Germanium vacancies in crystals that contain tin, maximum shift of a host atom and outward shift of the neighbours from calculation

The table lists the calculated maximum shift of a host atom and outward shift of the neighbours of 7 germanium vacancies in crystals that contain tin, obtained with LDA in VASP.

```
crystal    crystal structure                                                defect  max. shift of a host atom (Å)  mean outward shift of neighbours (Å)
Ge3Sn                   P3m1           Ge vacancy (next to 4 Ge), cell of 35 atoms                          2.004                                 -0.58
Ge2Sn                   P3m1           Ge vacancy (next to 4 Ge), cell of 23 atoms                          2.001                                 -0.57
Si4Ge3Sn                Pmm2  Ge vacancy (next to 2 Ge and 2 Sn), cell of 31 atoms                          0.594                                 -0.47
Si3Ge4Sn               P-43m                          Ge vacancy, cell of 31 atoms                          1.482                                 -0.43
Si5Ge5Sn2                 Pm            Ge vacancy (site 3 of 5), cell of 23 atoms                          0.314                                 -0.27
GeSnO4                  Cmmm                          Ge vacancy, cell of 23 atoms                          0.232                                  0.13
Zn2GeSnO6                 R3                          Ge vacancy, cell of 39 atoms                          0.289                                  0.22
```

Maximum shift of a host atom and outward shift of the neighbours tend to move in opposite directions, a larger maximum shift of a host atom mostly going with a smaller outward shift of the neighbours. The Ge vacancy in Si3Ge4Sn departs from this: its maximum shift of a host atom is larger than that of the Ge vacancy in Si4Ge3Sn (1.482 Å against 0.594 Å), yet its outward shift of the neighbours is larger (-0.43 Å against -0.47 Å). The Ge vacancy in Ge3Sn has the largest maximum shift of a host atom in the table, at 2.004 Å, and the Ge vacancy in GeSnO4 the smallest, at 0.232 Å.